Point defects in crystals that contain carbon: maximum atomic spin moment and maximum gap near the Fermi level

For each of 6 point defects in crystals that contain carbon, the table gives the maximum atomic spin moment and maximum gap near the Fermi level as calculated with HSE06@PBE in GPAW 26.7.0. Each structure had first been relaxed with PBE.

| crystal | crystal structure | defect | max. spin moment of an atom (μB) | max. gap near the Fermi level (eV) |
|---|---|---|---|---|
| C | diamond | C interstitial, cell of 33 atoms | 0.28 | 2.3 |
| MgCO3 | R-3c | Li interstitial, cell of 41 atoms | 0.24 | 3.4 |
| GeC | wurtzite | H interstitial, cell of 49 atoms | 0.16 | 1.7 |
| MgC2 | I4/mmm | B-doped, cell of 24 atoms | 0.13 | 1.3 |
| SiCO4 | C222_1 | 12.5% N | 0.30 | 4.5 |
| SiSnC2 | P3m1 | 16.7% Bi | 0.24 | 0.9 |

The maximum gaps near the Fermi level and maximum atomic spin moments broadly rise together: crystals with a larger maximum gap near the Fermi level mostly show a larger maximum atomic spin moment. Compare the H interstitial in GeC with SiSnC2 with 16.7% Bi: the maximum gap near the Fermi level is 1.7 eV for the H interstitial in GeC and 0.9 eV for SiSnC2 with 16.7% Bi, so larger for the H interstitial in GeC, whereas the maximum atomic spin moment of the H interstitial in GeC, 0.16 μB, is smaller than that of SiSnC2 with 16.7% Bi, 0.24 μB.